Scope: 17 crystals of two elements. Quantities: density and mean nearest-neighbour distance. Method: MS-PBEl, run in VASP. Unlike the other columns, the mean atomic mass is fixed by the formula alone.

```
crystal     structure  mean atomic mass (u)  density (g/cm³)  mean nearest-neighbour distance (Å)
PtMo             Pmma                145.52             16.2                                 2.72
NbAu2          P6/mmm                162.28             16.0                                 2.69
TaB2           P6/mmm                 67.52             12.3                                 2.00
TiW              Cmmm                115.85             12.1                                 2.73
InAg3          I4/mmm                109.61             10.0                                 2.95
Ru3Si2          P-3m1                 71.88              8.6                                 2.43
Pd3Si2          P-3m1                 75.09              8.4                                 2.48
ZrTe             Pnma                109.41              7.5                                 2.87
NbB         rock salt                 51.86              7.1                                 2.30
InSb             Cmcm                118.29              7.0                                 2.98
Cd2Si    antifluorite                 84.30              6.3                                 2.78
ZrO2         P4_2/nmc                 41.07              5.9                                 2.07
GaSb      zinc blende                 95.74              5.4                                 2.67
V2Al           I4/mmm                 42.96              5.0                                 2.58
Al2Co    antifluorite                 37.63              4.2                                 2.44
ScS         rock salt                 38.51              3.6                                 2.62
Mg2Si    antifluorite                 25.56              2.0                                 2.76
```

Most crystals with a higher density also show a higher mean atomic mass. The tendency does not hold for TaB2 and InSb. Although TaB2 has the higher density, 12.3 g/cm³ against 7.0 g/cm³, its mean atomic mass of 67.52 u is lower than the 118.29 u of InSb. InSb has the heavier atoms but is the less dense of the two. The reason is the room its atoms take up, with a volume per atom of 27.936 Å³ against 9.130 Å³ for TaB2. Density is mean atomic mass over volume per atom, so the larger volume outweighs the higher mass.